## Crystals of space group Fm-3m, with calculated minimum direct gaps

The following 7 crystals of space group Fm-3m were calculated with DD-RSH-CAM in the unnamed plane-wave code, and the table reports their minimum direct gaps. All calculations start from structures relaxed with r2SCAN. The mean atomic mass is not a calculated result but follows directly from the chemical formula.

```
crystal    minimum direct gap (eV)  mean atomic mass (u)
SiF3                         8.752                    21
GeF3                         8.391                    32
SnF3                         6.954                    44
Ba2TaAlO6                    6.478                    58
Ba2ScTaO6                    5.940                    60
Ba2TaAsO6                    3.924                    63
PbF3                         5.982                    66
```

The minimum direct gap is largest for SiF3 and smallest for Ba2TaAsO6, with values of 8.752 eV and 3.924 eV respectively. In general, the mean atomic mass falls as the minimum direct gap rises, though not in every case. A case that does not fit is the comparison of PbF3 (minimum direct gap 5.982 eV, mean atomic mass 66 u) with Ba2ScTaO6 (minimum direct gap 5.940 eV, mean atomic mass 60 u), where the larger minimum direct gap is accompanied by a higher mean atomic mass. Of the crystals in the table, 3 contain tantalum. Their mean minimum direct gap is 5.447 eV, while that of the rest is 7.520 eV.